Here are 9 tin-doped crystals, each with its distance to the site's neighbours and density of states near the Fermi level. None of these numbers is measured. They come from rev-vdW-DF2 calculations that I ran in VASP.

| crystal | crystal structure | defect | mean distance to neighbours (Å) | DOS within 0.4 eV of the Fermi level (states/eV per atom) |
|---|---|---|---|---|
| AlAgSb2Te5 | P3m1 | Sn-doped, cell of 36 atoms | 3.063 | 0.28 |
| HfTe2 | CdI2 type | Sn-doped, cell of 27 atoms | 3.006 | 0.38 |
| ZrTiTeSe3 | Pm | Sn-doped, cell of 24 atoms | 2.814 | 0.34 |
| VSbSe4 | P-6m2 | Sn-doped, +2% biaxial strain in the (0001) plane, cell of 24 atoms | 2.751 | 0.60 |
| TiSe2 | CdI2 type | Sn-doped, cell of 27 atoms | 2.706 | 0.40 |
| PtSe2 | CdI2 type | Sn-doped, cell of 27 atoms | 2.684 | 0.26 |
| PtSeS | P3m1 | Sn-doped, cell of 27 atoms | 2.622 | 0.15 |
| PdPtS4 | P2/m | Sn-doped, cell of 24 atoms | 2.562 | 0.20 |
| TaCrS4 | P-6m2 | Sn-doped, cell of 24 atoms | 2.555 | 0.59 |

There is no obvious pattern connecting the distance to the site's neighbours with the density of states near the Fermi level in this set. The 3 crystals that contain platinum average 0.20 states/eV per atom in density of states near the Fermi level. The remaining ones average 0.43 states/eV per atom.